Computed band gaps of crystals that contain lead

We calculated the band gaps of 12 crystals that contain lead. The method was G0W0@LDA, and the program was ABINIT. The results are in the table. The geometries came from an earlier relaxation with PBEsol. Unlike the other columns, the mean atomic mass was not computed. It was derived from the formula.

| crystal | band gap (eV) | mean atomic mass (u) |
|---|---|---|
| KPb2PCl2 (P-6m2) | 0.84 | 93 |
| GePbC2 (P-4m2) | 0.85 | 76 |
| TiPbTeO2 (P4mm) | 1.07 | 83 |
| Ge2PbC3 (P3m1) | 1.30 | 65 |
| TiPbSeO2 (P4mm) | 1.86 | 73 |
| RbPbI2Br (P4/mmm) | 2.09 | 125 |
| CsPbBrCl2 (P4/mmm) | 2.79 | 98 |
| RbPbI2Br (Pmmm) | 3.11 | 125 |
| PbTiO3 (Amm2) | 3.36 | 61 |
| PbTiO3 (R3m) | 3.58 | 61 |
| PbCl2 (fluorite) | 4.87 | 93 |
| PbClF (P4/nmm) | 5.35 | 87 |

Band gap and mean atomic mass showed no clear relation in this table. The band gap ranged from 0.84 eV for KPb2PCl2 to 5.35 eV for PbClF.